**Crystals of space group R-3 that contain fluorine: calculated density, volume per atom and band gap**

Here we look at 9 crystals of space group R-3 that contain fluorine. Their density, volume per atom and band gap, given in the table, come from calculations with r2SCAN carried out in the unnamed plane-wave code.

| crystal | density (g/cm³) | volume per atom (Å³) | band gap (eV) |
|---|---|---|---|
| MnCoF6 | 4.00 | 11.82 | 0.824 |
| MnNiF6 | 4.14 | 11.41 | 1.887 |
| TiZnF6 | 3.65 | 12.91 | 4.630 |
| MgTiF6 | 2.73 | 14.14 | 5.191 |
| TlAsF6 | 5.39 | 15.15 | 5.444 |
| ZrZnF6 | 3.78 | 14.84 | 6.643 |
| CsAsF6 | 3.93 | 16.98 | 6.779 |
| HfZnF6 | 5.13 | 14.49 | 6.891 |
| MgHfF6 | 4.19 | 15.70 | 8.370 |

As a rule, though not without exceptions, a larger band gap goes together with a larger volume per atom in this table. HfZnF6 and TlAsF6 go against this tendency. HfZnF6 has the larger band gap (6.891 eV against 5.444 eV), yet its volume per atom is smaller: 14.49 Å³ against 15.15 Å³. The volume per atom ranges from 11.41 Å³ for MnNiF6 up to 16.98 Å³ for CsAsF6.